For 6 films that contain cobalt, the table reports density of states near the Fermi level and net spin moment per atom. All entries come from vdW-DF calculations run in SIESTA. All crystal structures had been relaxed with PBE before these calculations.

| crystal | crystal structure | film | DOS within 0.2 eV of the Fermi level (states/eV per atom) | net moment per atom (μB) |
|---|---|---|---|---|
| MnCo3(110) | Pmmm | 6.1 Å | 1.226 | 2.06 |
| FeCoNi(001) | P2/m | 12.2 Å | 0.907 | 1.69 |
| Al3In2Co5Cu5(100) | – | 7 Å, In at the surface | 0.894 | 0.17 |
| Al3Co5Cu5Sn2(100) | – | 7 Å, Sn at the surface | 0.870 | 0.14 |
| Ti2Al3Co5Cu5(100) | – | 7 Å, Ti at the surface | 0.793 | 0.13 |
| TiCo(110) | CsCl type | 4.2 Å | 0.903 | 0.00 |

Values of density of states near the Fermi level range from 0.793 states/eV per atom for Ti2Al3Co5Cu5(100) up to 1.226 states/eV per atom for MnCo3(110). Sorting by net spin moment per atom shows a tendency: the larger the net spin moment per atom, the higher the density of states near the Fermi level, with some departures. For Al3Co5Cu5Sn2(100) (net spin moment per atom 0.14 μB, density of states near the Fermi level 0.870 states/eV per atom) and TiCo(110) (net spin moment per atom 0.00 μB, density of states near the Fermi level 0.903 states/eV per atom), the tendency fails: the larger net spin moment per atom belongs to Al3Co5Cu5Sn2(100), yet its density of states near the Fermi level is lower. The 3 crystals that contain copper have a mean density of states near the Fermi level of 0.852 states/eV per atom, the others one of 1.012 states/eV per atom.